## Band gap and electron affinity for a set of sheets that contain iodine

For 15 sheets that contain iodine, the band gap and electron affinity given below were obtained from LDA calculations carried out in GPAW. The crystal structures used here had previously been relaxed with PBE+D3(BJ).

<table>
<tr><th>crystal</th><th>form</th><th>band gap (eV)</th><th>electron affinity (eV)</th></tr>
<tr><td>MgI2</td><td>3 layers</td><td>3.624</td><td>3.0</td></tr>
<tr><td>YIO</td><td>2 layers</td><td>3.336</td><td>3.1</td></tr>
<tr><td>YBiI6</td><td>single layer</td><td>2.975</td><td>3.7</td></tr>
<tr><td>CdPbI4</td><td>single layer</td><td>2.348</td><td>3.8</td></tr>
<tr><td>PbI2</td><td>single layer</td><td>2.500</td><td>3.8</td></tr>
<tr><td>CdI2</td><td>turned 180°, I over a deeper I</td><td>2.316</td><td>4.0</td></tr>
<tr><td>SnPb3I8</td><td>single layer</td><td>2.087</td><td>4.1</td></tr>
<tr><td>MgHgI4</td><td>single layer</td><td>1.919</td><td>4.2</td></tr>
<tr><td>BiSbI6</td><td>2 layers</td><td>2.027</td><td>4.3</td></tr>
<tr><td>Sb2SeSI2</td><td>single layer</td><td>1.605</td><td>4.4</td></tr>
<tr><td>MgZnI4</td><td>single layer</td><td>1.932</td><td>4.5</td></tr>
<tr><td>MnPbI2Cl2</td><td>2 layers</td><td>1.491</td><td>4.5</td></tr>
<tr><td>NbI2O</td><td>2 layers</td><td>0.603</td><td>4.7</td></tr>
<tr><td>TeI</td><td>2 layers</td><td>0.485</td><td>4.8</td></tr>
<tr><td>LiInI2Br2</td><td>2 layers</td><td>1.451</td><td>5.2</td></tr>
</table>

With 5.2 eV, LiInI2Br2 has the largest electron affinity of all entries, whereas the electron affinity of MgI2, 3.0 eV, is the smallest. A larger band gap is, for most entries, accompanied by a smaller electron affinity. Compared with Sb2SeSI2, MgZnI4 combines a larger band gap (1.932 eV versus 1.605 eV) with a larger electron affinity (4.5 eV versus 4.4 eV), contrary to the tendency stated above.